Computed surface energy, mean nearest-neighbour distance and band gap of films with (11-20) faces

The table lists 11 films with (11-20) faces with their surface energy, mean nearest-neighbour distance and band gap, calculated with PBE in VASP 6.6.1.

```
crystal,crystal structure,film,surface energy (J/m²),mean nearest-neighbour distance (Å),band gap (eV)
La2ScAlO6(11-20),R-3,5.6 Å,0.928,1.9929,3.66
MgO(11-20),P6_3/mmc,5.3 Å,1.164,1.9918,2.95
ZnS(11-20),P6_3mc,7.7 Å,0.380,2.2921,2.59
Y2O3(11-20),P-3m1,5.5 Å,1.473,2.1871,2.12
GaInN2(11-20),P3m1,10.2 Å,1.166,1.9809,0.68
InCuSeS(11-20),P3m1,8.0 Å,0.232,2.3917,0.26
AuPd(11-20),R-3m,4.3 Å,1.304,2.7658,0.00
Bi4Te3(11-20),R-3m,11.1 Å,0.406,3.0278,0.00
IrRu(11-20),R-3m,9.5 Å,2.934,2.6286,0.00
Sn2TeSe(11-20),R-3m,6.6 Å,0.414,2.9760,0.00
TaNbC(11-20),P3m1,7.8 Å,3.208,2.1261,0.00
```

A larger mean nearest-neighbour distance tends to go with a smaller band gap in this table. For InCuSeS(11-20) and TaNbC(11-20), the mean nearest-neighbour distance is 2.3917 Å and 2.1261 Å, and the band gap is 0.26 eV and 0.00 eV. Here the crystal with the larger mean nearest-neighbour distance has the larger band gap, against the tendency.